Calculated values of change in volume per atom and distance to the site's neighbours for point defects in crystals that contain lithium

For 7 point defects in crystals that contain lithium, the change in volume per atom and distance to the site's neighbours were calculated with PBEsol using VASP. The results are given in the table below.

```
crystal	crystal structure	defect	change in volume (%)	mean distance to neighbours (Å)
Ca2LiTl	Heusler	Zn-doped, cell of 32 atoms	-0.6	3.253
Li2Si	R-3m	6.25% Ag	0.7	2.954
Li3Al2	R-3m	7.14% Zn	-0.7	2.885
K3Li3AsP	R3m	S-doped, cell of 32 atoms	-0.3	2.327
LiAlO2	P4_12_12	12.5% Cd	5.2	2.294
Li2AlFeO4	Pmn2_1	S-doped, cell of 32 atoms	3.7	2.243
Li2NbBiO6	R3	Re-doped, cell of 40 atoms	1.4	1.914
```

The change in volume per atom tended to be smaller where the distance to the site's neighbours was larger, with some exceptions. Compared with Re-doped Li2NbBiO6, LiAlO2 with 12.5% Cd had a larger distance to the site's neighbours (2.294 Å against 1.914 Å) but a larger change in volume per atom (5.2 % against 1.4 %), contrary to the trend.